Calculated shear modulus, Debye temperature, mean nearest-neighbour distance and longitudinal speed of sound of crystals of space group Pm

For each of 10 crystals of space group Pm, the workflow calculated the shear modulus, Debye temperature, mean nearest-neighbour distance and longitudinal speed of sound with PET-MAD-S 1.6, using UPET. The results are collected in the following table.

```
crystal      shear modulus (GPa)  elastic Debye temperature (K)  mean nearest-neighbour distance (Å)  longitudinal speed of sound (km/s)
Ti3NbSi4                     102                         612.55                                 2.47                                7.66
ZrNb3Si4                     107                         543.23                                 2.51                                7.10
Zr2HfTiSi4                    91                         483.62                                 2.55                                6.30
Si10GeSn                      50                         480.09                                 2.37                                6.94
Zr5HfN4                       95                         468.98                                 2.28                                5.91
TiWMo2Ge8                    102                         447.01                                 2.60                                5.65
Ga2In2Sb3As                   25                         226.50                                 2.61                                3.83
In4BiSbP2                     23                         213.71                                 2.66                                3.77
ZnHg3Te2Se2                   15                         153.13                                 2.64                                2.94
Bi2Sb2Te5Se                   13                         143.13                                 3.01                                2.44
```

- Of the crystals in the table, Bi2Sb2Te5Se has the largest mean nearest-neighbour distance, at 3.01 Å, and Zr5HfN4 the smallest mean nearest-neighbour distance, at 2.28 Å.
- As a broad tendency, the crystals with a higher longitudinal speed of sound are the ones with a smaller mean nearest-neighbour distance, though not in every case.
- Not every pair fits the tendency. The longitudinal speed of sound of ZrNb3Si4 (7.10 km/s) is higher than that of Zr5HfN4 (5.91 km/s), but the mean nearest-neighbour distance of ZrNb3Si4, 2.51 Å, is larger than the 2.28 Å found for Zr5HfN4.